Calculated with PBE in GPAW 26.7.0, the formation energy and net spin moment per atom of 10 crystals of space group P6_3/mmc are set out below. Unlike the other values, the mean atomic mass is fixed by the formula and was not calculated.

```
crystal	mean atomic mass (u)	formation energy (eV/atom)	net moment per atom (μB)
MnNiGe	62.1	-0.218	0.965
TiZnSn	77.3	-0.101	0.278
SrMnO3	38.1	-2.238	0.600
VHI	59.6	0.112	1.000
Fe3Ge	60.0	-0.091	1.606
CsCuBr3	87.2	-0.988	0.198
Co3Ag	71.2	0.309	1.322
MnZn3	62.8	-0.002	0.785
BaSrMn2O6	43.1	-2.206	0.600
MgVP2	34.3	-0.525	0.179
```

The largest net spin moment per atom in the table belongs to Fe3Ge, at 1.606 μB, and the smallest to MgVP2, at 0.179 μB. The net spin moments per atom and formation energies broadly rise together: crystals with a larger net spin moment per atom mostly show a higher formation energy. Compare SrMnO3 with MgVP2: the net spin moment per atom is 0.600 μB for SrMnO3 and 0.179 μB for MgVP2, so larger for SrMnO3, whereas the formation energy of SrMnO3, −2.238 eV/atom, is lower than that of MgVP2, −0.525 eV/atom. The comparison of Fe3Ge with VHI gives a further exception. The net spin moment per atom is 1.606 μB for Fe3Ge and 1.000 μB for VHI, so Fe3Ge has the larger net spin moment per atom, yet its formation energy of −0.091 eV/atom is lower than the value of 0.112 eV/atom for VHI.